### Crystals that contain germanium: Debye temperature, band gap and mean nearest-neighbour distance from calculation

For each of 8 crystals that contain germanium, the following table gives the Debye temperature, band gap and mean nearest-neighbour distance as calculated with LDA in VASP.

```
crystal,elastic Debye temperature (K),band gap (eV),mean nearest-neighbour distance (Å)
SiGeSnN4 (P2_1/m),496.60,1.9,1.80
BeGeN2 (I-42d),857.95,3.1,1.78
Mg4SiGe (P4/mmm),495.26,0.0,2.72
Ti2NiPtGe2 (P-4m2),396.31,0.3,2.45
Al3Ni4Ge (Im-3m),467.77,0.0,2.46
PbGeO3 (cubic perovskite),523.25,0.0,2.06
Ba6GeSnO2 (Fm-3m),234.24,0.0,2.86
GeS (R3m),374.18,0.2,2.55
```

At the upper end of the range of Debye temperature lies BeGeN2 with 857.95 K, and at the lower end Ba6GeSnO2 with 234.24 K. In most cases, a higher Debye temperature goes together with a smaller mean nearest-neighbour distance.

One deviation concerns Mg4SiGe and Ti2NiPtGe2, where the Debye temperature is higher for Mg4SiGe (495.26 K, compared with 396.31 K for Ti2NiPtGe2) but the mean nearest-neighbour distance of Mg4SiGe (2.72 Å) is larger than that of Ti2NiPtGe2 (2.45 Å). The crystals SiGeSnN4 and Mg4SiGe have almost the same Debye temperature, 496.60 K and 495.26 K, but clearly different values of mean nearest-neighbour distance, 1.80 Å and 2.72 Å.